**Computed values for crystals that contain gallium: elastic constant C12, transverse speed of sound, heat capacity at 300 K and linear thermal expansion coefficient at 300 K**

What follows is a table of 11 crystals that contain gallium. The elastic constant C12, transverse speed of sound, heat capacity at 300 K and linear thermal expansion coefficient at 300 K given for each were calculated in UPET 0.3.1 with PET-OMAD-S. It should be kept in mind that such calculations say nothing about whether each of these crystals can actually be made. Some of them exist only on paper.

| crystal | structure | C12 (GPa) | transverse speed of sound (km/s) | isobaric heat capacity at 300 K (J/(K·mol of atoms)) | linear thermal expansion at 300 K (×10⁻⁶/K) |
|---|---|---|---|---|---|
| LiGaSe2 | I-42d | 24.48 | 2.0 | 22.94 | 10.4 |
| Ga3InSb4 | P-4m2 | 19.39 | 2.0 | 24.03 | 6.4 |
| AlGa3P4 | P3m1 | 54.61 | 3.4 | 21.73 | 5.1 |
| Ga2CoRu | P4/mmm | 153.64 | 3.0 | 23.83 | 11.4 |
| Ga2SbAs | P3m1 | 34.30 | 2.3 | 23.78 | 8.1 |
| GaIn3As4 | P-4m2 | 23.44 | 2.2 | 23.86 | 7.5 |
| GaBAs2 | R3m | 47.66 | 3.2 | 21.26 | 6.1 |
| ScGaInN3 | P3m1 | 149.27 | 3.7 | 20.66 | 10.8 |
| Al3GaAs3P | R3m | 43.99 | 3.1 | 22.16 | 4.3 |
| Al2GaInP4 | P-42m | 60.71 | 3.3 | 21.60 | 3.5 |
| AlGaCo2 | Heusler | 149.22 | 3.4 | 22.73 | 10.8 |

As a broad tendency, the crystals with the higher elastic constant C12 are also those with the higher transverse speed of sound, but the tendency admits exceptions. Ga2CoRu is an exception: its elastic constant C12 is higher than that of AlGa3P4 (153.64 GPa against 54.61 GPa), yet its transverse speed of sound is lower, 3.0 km/s against 3.4 km/s. The elastic constant C12 spans a range from 19.39 GPa for Ga3InSb4 up to 153.64 GPa for Ga2CoRu. Averaged over the 4 crystals that contain arsenic, the elastic constant C12 comes to 37.35 GPa, compared with 87.33 GPa for the rest.